**Overview of density and mean nearest-neighbour distance for crystals of space group I4_1/amd**

Below are 9 crystals of space group I4_1/amd with their density and mean nearest-neighbour distance, as calculated in UPET with PET-OMAD-S. The mean atomic mass in the table comes straight from the formula, not from the calculations.

| crystal | mean atomic mass (u) | density (g/cm³) | mean nearest-neighbour distance (Å) |
|---|---|---|---|
| Sb2Se | 107 | 6.4 | 2.844 |
| Pb | 207 | 11.0 | 3.195 |
| ZrSnO4 | 46 | 5.8 | 1.968 |
| P2Se | 47 | 4.6 | 2.465 |
| In | 115 | 7.2 | 3.026 |
| PtRh | 149 | 17.4 | 2.717 |
| Si | 28 | 3.1 | 2.478 |
| As2Se | 76 | 6.1 | 2.620 |
| NaLaS2 | 57 | 3.8 | 2.868 |

There is a rough trend that the density is higher where the mean atomic mass is higher. NaLaS2 and ZrSnO4 do not follow this. The mean atomic mass of NaLaS2 is higher (57 u versus 46 u), but its density of 3.8 g/cm³ is lower than the 5.8 g/cm³ of ZrSnO4.

With a volume per atom of 24.876 Å³ against 13.068 Å³ for ZrSnO4, the atoms of NaLaS2 are spread out enough to make it the less dense of the two, despite their higher mass. The highest density in the table belongs to PtRh (17.4 g/cm³), the lowest density to Si (3.1 g/cm³).